For 10 crystals of space group Imm2, the maximum atomic spin moment and volume per atom were calculated with PBEsol, using the unnamed code, and are collected in the table below.

```
crystal	max. spin moment of an atom (μB)	volume per atom (Å³)
TbYAl8	5.90	18.55
MnCoSn2	2.36	17.22
TiSi2SnC2	0.64	14.73
CrPd3Rh5	1.05	13.60
Mn3FeNiPd3	3.65	13.46
KYCoO3	0.84	12.66
Zn2CuO3	0.49	11.59
SrHfFe2O6	2.38	10.70
FeCoNi	2.50	10.67
Al2Co3GeO8	2.20	9.58
```

No clear connection between the maximum atomic spin moment and the volume per atom can be read from this table. Although MnCoSn2 and SrHfFe2O6 are nearly equal in maximum atomic spin moment, 2.36 μB against 2.38 μB, they differ clearly in volume per atom, 17.22 Å³ against 10.70 Å³.